## The gap between filled and empty levels and maximum atomic spin moment of point defects in crystals that contain magnesium

The table below lists the gap between filled and empty levels and maximum atomic spin moment of 10 point defects in crystals that contain magnesium, all calculated at the AM05 level with SIESTA 5.4.2. Structural relaxation had been carried out in advance with PBE.

| crystal | crystal structure | defect | gap between filled and empty levels (eV) | max. spin moment of an atom (μB) |
|---|---|---|---|---|
| MgCdS2 | P3m1 | Mn-doped, cell of 36 atoms | 1.61 | 4.51 |
| MgZn3O4 | Amm2 | Cu-doped, cell of 32 atoms | 0.00 | 0.54 |
| BaMgSe2 | R-3m | Bi-doped, cell of 28 atoms | 0.00 | 0.47 |
| MgZnCl4 | – | 25% Cu, sheet | 0.34 | 0.46 |
| Mg8SeS7 | P3m1 | Mg vacancy (site 4 of 8), cell of 47 atoms | 0.00 | 0.44 |
| MgZnCdO3 | P3m1 | Zn vacancy, cell of 23 atoms | 0.04 | 0.42 |
| Mg4Te3S | P3m1 | H interstitial, cell of 33 atoms | 0.34 | 0.42 |
| MgSiO3 | R32 | Mg vacancy, cell of 39 atoms | 0.05 | 0.36 |
| MgSeO4 | Cmcm | Nb-doped, cell of 36 atoms | 0.03 | 0.28 |
| MgZn4O5 | R-3m | Zn vacancy (site 1 of 2), cell of 39 atoms | 0.00 | 0.21 |

Within this table, the maximum atomic spin moment and the gap between filled and empty levels show no clear relation to one another. If one separates the 3 crystals that contain sulfur from the others, the mean gap between filled and empty levels is 0.65 eV in the first group and 0.07 eV in the second.